This memo covers 11 point defects in crystals that contain titanium. For each one the table gives the defect formation energy and maximum shift of a host atom, calculated with PBEsol in the unnamed plane-wave code.

| crystal | crystal structure | defect | defect formation energy (eV) | max. shift of a host atom (Å) |
|---|---|---|---|---|
| Ti2NbSi2 | P4/mbm | Nb-on-Ti antisite, cell of 30 atoms | 0.2 | 0.033 |
| Ti3PtSi4 | Pm | Ti interstitial, cell of 33 atoms | 1.1 | 2.144 |
| Sr2HfTiO6 | I4/m | Ti vacancy, cell of 39 atoms | 16.2 | 0.153 |
| TiNbCN | R3m | Nb-on-Ti antisite, cell of 28 atoms | 1.1 | 0.033 |
| Hf2Ti2NbN5 | R3m | Ti vacancy (site 2 of 2), cell of 39 atoms | 3.1 | 0.124 |
| Ti4Al2WC3 | R3m | Ti vacancy (site 1 of 4), cell of 39 atoms | 6.8 | 0.086 |
| TiVC2 | P4/mmm | C vacancy (next to 4 Ti and 2 V), cell of 31 atoms | 0.4 | 0.146 |
| KLaTi2O6 | Amm2 | Ti vacancy, cell of 39 atoms | 14.8 | 0.292 |
| Ti3Ag2P6TeO24 | R3 | Ti interstitial, cell of 37 atoms | 0.2 | 0.839 |
| TiNbB4 | P6/mmm | Nb vacancy, cell of 53 atoms | 2.8 | 0.051 |
| Zr3Ti3SiGe2 | P-62m | Ti vacancy, cell of 26 atoms | 3.2 | 0.189 |

I split the table into the 3 crystals that contain oxygen and the remainder. The mean defect formation energy is 10.4 eV in the first group and 2.3 eV in the second. Within this table, the defect formation energy does not follow the maximum shift of a host atom in either direction.